The values below were calculated, not measured. They cover elastic constant C44, minimum optical phonon frequency, transverse speed of sound and maximum zone-centre phonon frequency without LO shift for 12 crystals of space group R-3m and were obtained with PET-OMAD-S in UPET.

| crystal | C44 (GPa) | min. optical phonon at Γ (cm⁻¹) | transverse speed of sound (km/s) | max. phonon at Γ, no LO shift (cm⁻¹) |
|---|---|---|---|---|
| GaAuTe2 | 46 | 61.3 | 1.764 | 135.7 |
| LiSbS2 | 19 | 54.9 | 2.366 | 287.4 |
| Ti4MoN5 | 180 | 115.1 | 4.652 | 609.2 |
| LiBiTe2 | 19 | 59.8 | 1.584 | 212.0 |
| Sr2PI | 17 | 59.2 | 2.087 | 216.8 |
| NaInSe2 | 23 | 92.9 | 2.112 | 198.9 |
| GaInO2 | 58 | 62.3 | 3.305 | 592.2 |
| Li4AgCl5 | 16 | 49.7 | 2.404 | 395.3 |
| NaInO2 | 42 | 142.8 | 3.174 | 465.4 |
| Rb4HgP2 | 4 | 35.3 | 1.351 | 325.7 |
| ScAlBi2 | 38 | 73.9 | 1.659 | 181.7 |
| Ga4C3 | 82 | 89.7 | 3.846 | 662.5 |

A tendency showed between maximum zone-centre phonon frequency without LO shift and transverse speed of sound: the two mostly rose together. The comparison of Rb4HgP2 with NaInSe2 ran the other way. With 325.7 cm⁻¹ against 198.9 cm⁻¹, Rb4HgP2 had the higher maximum zone-centre phonon frequency without LO shift, yet its transverse speed of sound of 1.351 km/s was lower than the 2.112 km/s of NaInSe2. In transverse speed of sound, the table spanned 1.351 km/s (Rb4HgP2) to 4.652 km/s (Ti4MoN5).